Using WC as implemented in GPAW, the density and mean nearest-neighbour distance were computed for 13 crystals that contain calcium. The table summarizes these values. The column for mean atomic mass comes from the chemical formula alone and not from the calculations.

```
crystal    structure  mean atomic mass (u)  density (g/cm³)  mean nearest-neighbour distance (Å)
CaC2          I4/mmm                  21.4              2.3                               1.6851
CaCl2       fluorite                  37.0              2.5                               2.8723
Ca2MgPN       P4/mmm                  29.9              2.7                               2.3960
Ca3SeS2        P-3m1                  43.9              3.1                               2.8474
CaZrS3           R32                  45.5              3.3                               2.5888
CaI2          rutile                  98.0              3.9                               3.0930
CaZnO2           R3m                  34.4              4.0                               2.0242
CaMg2Sb2       P-3m1                  66.4              4.0                               2.9154
CaGa5          F-43m                  64.8              5.4                               2.9074
Ca2CoWO6       Fm-3m                  41.9              6.0                               2.0808
CaTaNO2         P4mm                  53.4              6.8                               2.0308
CaBi3     Cu3Au type                 166.8              9.3                               3.4800
CaPbBi2       P4/mmm                 166.3              9.3                               3.4344
```

The largest mean nearest-neighbour distance in the table belongs to CaBi3 (3.4800 Å), while CaC2 has the smallest (1.6851 Å). In general, the mean nearest-neighbour distance is larger where the mean atomic mass is higher, with some exceptions. A case that does not fit is that of CaTaNO2 and CaCl2. The mean atomic mass is 53.4 u for CaTaNO2 and 37.0 u for CaCl2, and the mean nearest-neighbour distance is 2.0308 Å and 2.8723 Å, so the crystal with the higher mean atomic mass here has the smaller mean nearest-neighbour distance.